Computed mean nearest-neighbour distance and surface energy for films that contain silicon

We calculated the mean nearest-neighbour distance and surface energy of 7 films that contain silicon. The method was Tersoff. The calculations ran in LAMMPS.

| crystal | crystal structure | film | mean nearest-neighbour distance (Å) | surface energy (J/m²) |
|---|---|---|---|---|
| Si2C(100) | Imm2 | 8.1 Å | 1.93 | 1.6 |
| Si3C(110) | Imm2 | 9.7 Å | 1.88 | 2.2 |
| Si5C3(11-20) | P3m1 | 4.8 Å | 1.86 | 1.6 |
| SiC(11-20) | P3m1 | 9.3 Å | 1.73 | 2.3 |
| SiC2(11-20) | P3m1 | 7.4 Å | 1.68 | 1.4 |
| Si2C3(001) | C2/m | 12.7 Å | 1.67 | 2.3 |
| SiO2(100) | P4_12_12 | 7.6 Å | 1.61 | 1.3 |

The mean nearest-neighbour distance of SiC2(11-20) is 1.68 Å, close to the 1.67 Å of Si2C3(001). Yet the surface energy of SiC2(11-20) is 1.4 J/m², while that of Si2C3(001) is 2.3 J/m². In this table the mean nearest-neighbour distance and the surface energy show no clear relation.